Here we compare 16 films with (001) faces by their band gap and electron affinity. Every value comes from a PBE calculation in CP2K 2026.2. A prior relaxation with PBEsol fixes the crystal structures used here.

| crystal | crystal structure | film | band gap (eV) | electron affinity (eV) |
|---|---|---|---|---|
| TiSiO4(001) | P2/c | 8.9 Å | 1.65 | 4.3 |
| SrHfO3(001) | Pnma | 8.6 Å | 3.62 | 2.1 |
| CdSnO3(001) | Pnma | 11.0 Å | 0.68 | 5.9 |
| ZrS2(001) | P2_1/c | 6.2 Å | 1.23 | 5.3 |
| Al2SiO5(001) | Cmcm | 13.6 Å | 4.80 | 3.1 |
| ZrGeO4(001) | I4_1/a | 7.9 Å | 3.90 | 3.6 |
| Ir2SbAsS2(001) | P2_1 | 5.9 Å | 0.43 | 4.4 |
| MnWO4(001) | P2/c | 7.5 Å | 0.92 | 4.4 |
| MgS(001) | – | 10 Å, Mg at the surface | 2.84 | 3.1 |
| HfO2(001) | rutile | 6.4 Å | 4.30 | 2.2 |
| ZrSiO4(001) | I4_1/a | 13.1 Å | 4.08 | 3.5 |
| Si(001) | diamond | 6.8 Å, H-capped | 1.80 | 3.5 |
| SiO2(001) | rutile | 4.0 Å | 1.97 | 5.1 |
| SnS2(001) | Fd-3m | 7.8 Å | 1.04 | 5.0 |
| GeO2(001) | Pbcn | 9.6 Å | 2.27 | 5.4 |
| AlGaO3(001) | C2/m | 16.7 Å | 1.93 | 4.9 |

Crystals with a larger electron affinity mostly have a smaller band gap. The trend does not hold for GeO2(001) and Ir2SbAsS2(001). The electron affinity of GeO2(001) (5.4 eV) exceeds that of Ir2SbAsS2(001) (4.4 eV), while the band gap of GeO2(001) (2.27 eV) is larger than the 0.43 eV of Ir2SbAsS2(001). CdSnO3(001) has the largest electron affinity in the table, 5.9 eV, while SrHfO3(001) has the smallest, 2.1 eV.